Calculations with PBE in VASP gave the density, formation energy and mean nearest-neighbour distance of 8 crystals that contain aluminium, which are collected in the table below.

| crystal | density (g/cm³) | formation energy (eV/atom) | mean nearest-neighbour distance (Å) |
|---|---|---|---|
| LaAl2BiO6 (P4_2/mcm) | 7.5 | -2.6840 | 2.037 |
| AlCoCu (Pm) | 6.7 | -0.1051 | 2.400 |
| Al8Cu2PtRu (C222) | 5.7 | -0.3769 | 2.562 |
| AlIn3Sb4 (Amm2) | 5.1 | -0.1223 | 2.787 |
| Al2Sn (CdI2 type) | 4.6 | 0.1798 | 2.911 |
| Al5Ru (R-3c) | 4.4 | -0.2481 | 2.726 |
| Al2Ge (CdI2 type) | 4.0 | 0.1171 | 2.841 |
| Sc4AlGeC2 (P-6m2) | 3.6 | -0.5772 | 2.476 |

The highest formation energy in the table was that of Al2Sn (0.1798 eV/atom), and the lowest was that of LaAl2BiO6 (-2.6840 eV/atom). Crystals with a higher formation energy tended to have a larger mean nearest-neighbour distance as well. One exception was AlCoCu, whose formation energy of -0.1051 eV/atom was higher than the -0.3769 eV/atom of Al8Cu2PtRu, while its mean nearest-neighbour distance, 2.400 Å, was smaller than that of Al8Cu2PtRu, 2.562 Å.